Calculated band gap, ionisation energy and electron affinity of films that contain oxygen

For 14 films that contain oxygen, the band gap, ionisation energy and electron affinity come from calculations with BLYP in Quantum ESPRESSO 7.5. The table collects them. The structures used here were relaxed with PBE before these calculations were made.

| crystal | crystal structure | film | band gap (eV) | ionisation energy (eV) | electron affinity (eV) |
|---|---|---|---|---|---|
| Zr3Hf2O10(100) | – | 9 Å, Hf at the surface | 2.9 | 5.00 | 2.133 |
| BiVO4(110) | I4_1/amd | 10.5 Å | 2.5 | 7.51 | 4.973 |
| ZrO2(100) | P4_2/nmc | 9.0 Å | 2.9 | 4.95 | 2.066 |
| AlGaO3(0001) | – | 9 Å, Ga at the surface | 3.5 | 6.41 | 2.913 |
| WO3(100) | P4/ncc | 13.4 Å | 1.1 | 8.49 | 7.418 |
| YAl2GaO6(0001) | – | 9 Å, Y at the surface | 1.0 | 2.09 | 1.063 |
| ScAl2GaO6(0001) | – | 9 Å, Sc at the surface | 2.3 | 3.60 | 1.266 |
| Al2GaBiO6(0001) | – | 9 Å, Bi at the surface | 3.3 | 4.29 | 1.029 |
| LuYO3(11-20) | P3m1 | 3.6 Å | 2.7 | 4.58 | 1.827 |
| Zr3Sn2O10(100) | – | 9 Å, Sn at the surface | 0.6 | 5.64 | 5.062 |
| Cu2GeO4(101) | I-42m | 4.1 Å | 0.2 | 6.85 | 6.643 |
| Rb2O(11-20) | R-3m | 10.7 Å | 0.4 | 2.05 | 1.676 |
| Zr3Ti2O10(100) | – | 9 Å, Ti at the surface | 1.7 | 5.88 | 4.220 |
| LaYO3(11-20) | P3m1 | 7.6 Å | 2.8 | 4.03 | 1.210 |

At the top of the range in ionisation energy is WO3(100), with 8.49 eV. At the bottom is Rb2O(11-20), with 2.05 eV. In general, a higher ionisation energy goes with a larger electron affinity. Al2GaBiO6(0001) and Rb2O(11-20) break the tendency. With 4.29 eV, Al2GaBiO6(0001) has a higher ionisation energy than Rb2O(11-20), which has 2.05 eV. Yet the electron affinity of Al2GaBiO6(0001), 1.029 eV, is smaller than that of Rb2O(11-20), 1.676 eV. Of the crystals in the table, 3 contain yttrium. They average 3.57 eV in ionisation energy. The remaining crystals average 5.52 eV.